Using VASP 6.6.1 at the MVS level, we have calculated the refractive index at 589 nm, band gap and extinction coefficient at 589 nm of 6 crystals of three elements. The results are collected in the table below. The calculations employ structures relaxed in advance with r2SCAN+rVV10.

```
crystal  structure  refractive index at 589 nm  band gap (eV)  extinction coefficient at 589 nm
GeSnO3         R-3                        2.11          3.091                               0.0
PdGeO3        C2/m                        2.29          0.756                               0.2
SnPb5O8        P-1                        2.40          3.049                               0.0
GePb5O8        P-1                        2.54          2.807                               0.0
PdGeS3        C2/m                        3.37          1.268                               0.5
PdGeTe3       C2/m                        3.86          0.710                               2.2
```

The largest band gap in the table belongs to GeSnO3 (3.091 eV), and the smallest to PdGeTe3 (0.710 eV). The extinction coefficient at 589 nm and the band gap broadly move in opposite directions: where the former is higher, the latter is usually smaller. Comparing PdGeS3 with PdGeO3 illustrates a departure from the trend. With an extinction coefficient at 589 nm of 0.5 against 0.2, PdGeS3 might be expected to follow the pattern, yet its band gap of 1.268 eV is larger than the 0.756 eV found for PdGeO3.